## Density and volume per atom across crystals of two elements

Calculations with r2SCAN in the unnamed plane-wave code supplied the density and volume per atom for the 13 crystals of two elements listed here. Mean atomic masses follow from the chemical formulas and are therefore not computed quantities.

\begin{tabular}{lrrrr}
\hline
crystal & structure & density (g/cm³) & mean atomic mass (u) & volume per atom (Å³) \\
\hline
VH2 & fluorite & 4.8 & 17.7 & 6.12 \\
BN & P-6m2 & 2.2 & 12.4 & 9.29 \\
FePt & CsCl type & 14.7 & 125.5 & 14.20 \\
MgW & Cmmm & 10.2 & 104.1 & 16.93 \\
Si3As2 & P-3m1 & 4.2 & 46.8 & 18.46 \\
WSe2 & Fm-3m & 9.2 & 113.9 & 20.46 \\
Sc3Al & Cu3Au type & 3.1 & 40.5 & 21.69 \\
PbP3 & P6\_3/mmc & 5.6 & 75.0 & 22.05 \\
CdS & I-4m2 & 4.9 & 72.2 & 24.64 \\
InP & wurtzite & 4.7 & 72.9 & 25.73 \\
SnSe2 & fluorite & 5.8 & 92.2 & 26.36 \\
SbP & zinc blende & 4.1 & 76.4 & 31.19 \\
NaI & rock salt & 3.7 & 74.9 & 33.70 \\
\hline
\end{tabular}

Crystals with a higher mean atomic mass tend, on the whole, to have a higher density as well. The trend fails for SbP against CdS: SbP leads in mean atomic mass (76.4 u against 72.2 u), but its density is lower (4.1 g/cm³ against 4.9 g/cm³). It may seem surprising that SbP is less dense than CdS despite having heavier atoms. The explanation lies in how much space those atoms occupy: 31.19 Å³ per atom for SbP, against 24.64 Å³ for CdS. The density ranges from 2.2 g/cm³ for BN to 14.7 g/cm³ for FePt.